## Silicon-doped crystals: substitution energy and change in volume per atom

The table below lists substitution energy and change in volume per atom for 9 silicon-doped crystals, calculated with r2SCAN in VASP.

```
crystal     crystal structure                      defect  substitution energy (eV)  change in volume (%)
LiIO3                    P6_3  Si-doped, cell of 30 atoms                    -3.831                 -2.90
In3SbAs2                 P3m1  Si-doped, cell of 24 atoms                     1.084                 -2.46
Al2GaSb3                I-4m2  Si-doped, cell of 30 atoms                     1.303                 -1.71
MnAl12                   Im-3  Si-doped, cell of 26 atoms                     0.391                 -0.58
GaInAsP                   R3m  Si-doped, cell of 32 atoms                     1.525                 -0.41
GaIn3As2P2                R3m  Si-doped, cell of 32 atoms                     1.707                 -0.28
Al3AsPN                  P3m1  Si-doped, cell of 24 atoms                     2.738                  0.81
Na3P                 P6_3/mmc  Si-doped, cell of 24 atoms                     2.642                  2.80
Hf2Ti2CN3              P4/mmm  Si-doped, cell of 32 atoms                     4.020                  3.36
```

The table shows a tendency for substitution energy to be higher where change in volume per atom is larger. The tendency does not hold for Si-doped MnAl12 and Si-doped In3SbAs2. With change in volume per atom values of -0.58 % and -2.46 %, the substitution energy of Si-doped MnAl12 is lower: 0.391 eV against 1.084 eV. The largest change in volume per atom in the table belongs to Si-doped Hf2Ti2CN3 at 3.36 %, the smallest to Si-doped LiIO3 at -2.90 %. Energies are for neutral defects, referenced to the pure elements as the source and sink of atoms.